### Single layers that contain sulfur, with calculated electron affinity, ionisation energy and mean nearest-neighbour distance

Using the unnamed code and r2SCAN, the electron affinity, ionisation energy and mean nearest-neighbour distance were calculated for 14 single layers that contain sulfur. The results are tabulated below.

```
crystal        electron affinity (eV)  ionisation energy (eV)  mean nearest-neighbour distance (Å)
ZrSnS4                          6.273                     6.9                               2.5603
SiS2                            3.031                     6.9                               2.1305
PtSn2Se2S4                      4.838                     6.6                               2.4872
Zr2SeS3                         5.253                     6.5                               2.5857
Hf2SeS3                         5.064                     6.4                               2.5648
TiS2                            5.768                     6.1                               2.4236
Al6Se5S                         3.786                     6.1                               2.4157
GaIn3Te2SeS                     4.169                     5.9                               2.5862
Ti2SeS3                         5.676                     5.7                               2.4380
Al7GaTe2Se2S4                   3.796                     5.6                               2.3777
Zr2TeSeS2                       5.309                     5.6                               2.6473
Ta2NiS5                         5.433                     5.5                               2.3401
Hf2TeSeS2                       4.798                     5.2                               2.6222
GeS                             3.194                     4.8                               2.3351
```

A mean ionisation energy of 5.6 eV is found for the 4 crystals that contain tellurium, against 6.2 eV for all other entries. Within this table, knowing the ionisation energy of a crystal gives little indication of its electron affinity.